# Crystals of space group R3m: maximum atomic spin moment and band gap

Table of maximum atomic spin moment and band gap for 6 crystals of space group R3m. The calculations were done in VASP with LAK. All geometries had been relaxed with r2SCAN before this step. For the mean atomic mass, the formula is all we need, so it isn't a result of the calculations.

| crystal | max. spin moment of an atom (μB) | band gap (eV) | mean atomic mass (u) |
|---|---|---|---|
| VSi4C5 | 0.96 | 0.00 | 22.33 |
| TiSbO3 | 0.86 | 0.44 | 43.52 |
| CrCuS2 | 3.04 | 0.61 | 44.92 |
| ZnFe4NiO8 | 4.18 | 0.87 | 33.96 |
| MgFe4NiO8 | 4.18 | 0.90 | 31.03 |
| MnInAsSe | 4.45 | 0.92 | 80.91 |

In most cases the crystal with the larger maximum atomic spin moment also has the larger band gap. Not every pair follows it. For VSi4C5 the maximum atomic spin moment is 0.96 μB and for TiSbO3 it is 0.86 μB, but the band gap of VSi4C5 (0.00 eV) is smaller than that of TiSbO3 (0.44 eV). The maximum atomic spin moment runs from 0.86 μB for TiSbO3 up to 4.45 μB for MnInAsSe.